The table lists surface energy and mean nearest-neighbour distance for 18 films that contain bismuth, calculated with PBEsol in the unnamed plane-wave code.

```
crystal          crystal structure    film  surface energy (J/m²)  mean nearest-neighbour distance (Å)
Sc2BiP(11-20)             P6_3/mmc   7.6 Å                   1.24                                 2.63
SrBiSbO6(11-20)               P312  10.9 Å                   1.11                                 2.04
MgBi2O6(100)              P4_2/mnm   7.3 Å                   1.03                                 2.05
InBiO3(11-20)                  R3c   8.8 Å                   0.99                                 2.13
LaBiO4(001)                   C2/c   6.2 Å                   0.97                                 2.14
Ni4BiAs3(100)                 Imm2   7.3 Å                   0.92                                 2.34
BiFeO3(11-20)                  R3c   8.2 Å                   0.85                                 1.96
Li9Bi2Sb(001)                 Immm   7.0 Å                   0.62                                 2.72
CuBiTeO(100)                P4/nmm   6.0 Å                   0.48                                 2.35
FeBi2(101)                  I4/mcm  10.9 Å                   0.46                                 2.65
K2BiSbTe4(010)                C2/m   6.7 Å                   0.43                                 3.14
NiBiP(100)                  Pca2_1   9.0 Å                   0.42                                 2.36
Bi2Se(10-10)                 P-3m1  10.8 Å                   0.41                                 2.90
InSnBi(100)                   I4mm   5.4 Å                   0.39                                 3.16
InBi(101)                   P4/nmm  13.8 Å                   0.39                                 3.09
InTlBi2(100)                  Pmma   9.7 Å                   0.37                                 3.22
AlGa4Bi5(100)                 Imm2   4.5 Å                   0.36                                 2.71
Ga4CdBi4S(010)                 R3m   4.4 Å                   0.31                                 2.59
```

Crystals with a larger mean nearest-neighbour distance mostly have a lower surface energy. Compared with Ga4CdBi4S(010), K2BiSbTe4(010) has the larger mean nearest-neighbour distance (3.14 Å against 2.59 Å), yet its surface energy of 0.43 J/m² is higher than the 0.31 J/m² of Ga4CdBi4S(010).